Calculated minimum direct gaps for crystals that contain oxygen

Calculated here with PBE in CP2K: minimum direct gaps of 16 crystals that contain oxygen, one row per crystal. Relaxation of the structures was done separately, with r2SCAN, ahead of these runs. For reference, the mean atomic mass is read off the formula rather than calculated.

| crystal | structure | minimum direct gap (eV) | mean atomic mass (u) |
|---|---|---|---|
| Sc2Ti2O7 | C2/m | 3.84 | 27.06 |
| SiGeO4 | P6_3mc | 4.35 | 27.45 |
| Cr2O3 | R-3c | 1.81 | 30.40 |
| Ca2ZrTiO6 | P4/mmm | 1.99 | 31.52 |
| Ca4Nb2O9 | P-3m1 | 3.07 | 32.67 |
| YAlO3 | P6_3/mmc | 4.08 | 32.78 |
| Ba2TiSi2O8 | P4bm | 3.98 | 38.98 |
| BaSr3Nb2Al2O12 | I4mm | 0.52 | 41.60 |
| TiWO5 | Pmn2_1 | 1.51 | 44.53 |
| LuPO4 | I4_1/amd | 6.12 | 44.99 |
| TaAlO4 | Cmc2_1 | 3.43 | 45.32 |
| Sr2TaAlO6 | P4/mmm | 1.73 | 47.92 |
| Ba2ScNbO6 | P4/mmm | 0.74 | 50.85 |
| La3NbO7 | Cmcm | 3.06 | 56.51 |
| BaZr2PbO6 | P4/mmm | 3.52 | 62.30 |
| LaTaO4 | P2/c | 4.29 | 63.98 |

For this set, minimum direct gap shows no obvious dependence on mean atomic mass.